Calculated density of states near the Fermi level, minimum optical phonon frequency and mean nearest-neighbour distance for crystals of three elements

The table lists density of states near the Fermi level, minimum optical phonon frequency and mean nearest-neighbour distance for 16 crystals of three elements, calculated at the LDA level with VASP.

| crystal | DOS within 0.2 eV of the Fermi level (states/eV per atom) | min. optical phonon at Γ (cm⁻¹) | mean nearest-neighbour distance (Å) |
|---|---|---|---|
| ZnInGe (half-Heusler) | 0.5 | 95.3 | 2.750 |
| TaAl2W (P4/mmm) | 0.6 | 73.8 | 2.738 |
| HfVSi2 (Pmmm) | 0.7 | −72.3 | 2.613 |
| W3Si4Ge2 (C2/m) | 0.1 | 123.0 | 2.594 |
| WMoSi4 (Cmmm) | 0.1 | 179.2 | 2.580 |
| Al4CuW (I4/mmm) | 0.1 | 57.5 | 2.564 |
| Al4CuMo (I4/mmm) | 0.2 | 56.6 | 2.557 |
| PtMoSi (half-Heusler) | 1.2 | 224.8 | 2.530 |
| IrMoSi (half-Heusler) | 0.7 | 250.5 | 2.506 |
| TiAlNi2 (Heusler) | 0.8 | 119.1 | 2.500 |
| VWSi2 (Pmmm) | 0.7 | −137.3 | 2.493 |
| TaPbO3 (cubic perovskite) | 0.4 | 49.2 | 2.171 |
| NbMoN2 (P6_3/mmc) | 0.3 | 139.5 | 2.152 |
| HfWO4 (I-4m2) | 0.4 | −78.1 | 2.000 |
| NbWO4 (Cmmm) | 0.5 | 125.8 | 1.980 |
| TaSi2C3 (I-4m2) | 0.4 | 147.6 | 1.924 |

The table gives no sign of a systematic relation between mean nearest-neighbour distance and minimum optical phonon frequency. The minimum optical phonon frequency of IrMoSi, 250.5 cm⁻¹, is the highest minimum optical phonon frequency listed, while that of VWSi2, −137.3 cm⁻¹, is the lowest minimum optical phonon frequency.

Imaginary phonon frequencies appear in this table with a negative sign. A structure with such frequencies is not stable in this form.